Overview of the calculated elastic constant C13, elastic constant C33 and band gap of crystals of four elements

The table collects the calculated elastic constant C13, elastic constant C33 and band gap of 16 crystals of four elements, obtained with PBEsol as implemented in GPAW 26.7.0. It should be kept in mind that the mean atomic mass follows from the formula and is not a calculated result.

```
crystal,C13 (GPa),mean atomic mass (u),C33 (GPa),band gap (eV)
Zn2AlAgS4 (I-42m),66.30,49,100,1.80
BaZrSeO2 (P4/mmm),27.34,68,175,1.61
Zr3Ti3SiGe2 (P-62m),107.07,66,195,0.00
ScTaSi2O8 (I-4m2),152.47,34,492,3.64
KNaAl2Ge2 (P4mm),14.93,44,28,0.00
AlPbS2F (P4/mmm),44.85,63,201,0.19
SrGaGeH (P3m1),23.03,58,63,0.42
GePbB2O6 (R-3),93.74,40,135,3.60
AlInSbAs (P3m1),28.21,85,112,0.00
Zn2Cd2Te3Se (P3m1),31.47,102,92,0.16
InCd2AuSe4 (I-42m),50.72,107,68,0.00
KCu6AgO4 (R-3m),71.70,49,72,1.04
Mg2ScCuS4 (I-42m),61.46,36,83,1.96
GaCuHg2Se4 (I-4),52.31,106,74,0.00
LiZnPTe4 (I-4),16.28,88,24,0.37
Ti2TaNbC4 (P4/mmm),114.05,52,687,0.00
```

The highest elastic constant C33 in the table is found for Ti2TaNbC4 (687 GPa), and the lowest elastic constant C33 for LiZnPTe4 (24 GPa). Crystals with a higher elastic constant C33 tend to have a higher elastic constant C13 as well. One deviation is seen for BaZrSeO2 compared with KCu6AgO4: the elastic constant C33 is higher for BaZrSeO2 (175 GPa) than for KCu6AgO4 (72 GPa), whereas the elastic constant C13 of BaZrSeO2 (27.34 GPa) is lower than that of KCu6AgO4 (71.70 GPa).